# Crystals of three elements and their calculated longitudinal speed of sound and lattice thermal conductivity at 300 K

In the table below are the longitudinal speed of sound and lattice thermal conductivity at 300 K of 9 crystals of three elements. These values were not taken from elsewhere but calculated by us with PET-MAD-S 1.6+D3(BJ) in UPET.

| crystal | structure | longitudinal speed of sound (km/s) | lattice thermal conductivity at 300 K (W/(m K)) |
|---|---|---|---|
| AlGa4Sb5 | R3m | 4.093 | 38.3 |
| InAsS4 | I-4 | 3.399 | 2.9 |
| Cd3Hg2Te5 | R3m | 2.856 | 1.2 |
| GePbC2 | P-4m2 | 5.372 | 78.6 |
| GaAsS4 | I-4 | 3.902 | 5.8 |
| In6As5P | P3m1 | 4.156 | 21.0 |
| Ga6As5P | P3m1 | 4.922 | 29.9 |
| ScInO3 | R32 | 7.090 | 11.9 |
| Mg3Te2Se | I-4m2 | 4.037 | 11.1 |

In most cases, the crystals whose lattice thermal conductivity at 300 K is higher are also those whose longitudinal speed of sound is higher. This tendency does not hold everywhere. AlGa4Sb5 has a higher lattice thermal conductivity at 300 K than ScInO3 (38.3 W/(m K) against 11.9 W/(m K)), yet its longitudinal speed of sound of 4.093 km/s is lower than the 7.090 km/s of ScInO3. Of all the entries, ScInO3 shows the highest longitudinal speed of sound, namely 7.090 km/s, and Cd3Hg2Te5 the lowest, namely 2.856 km/s.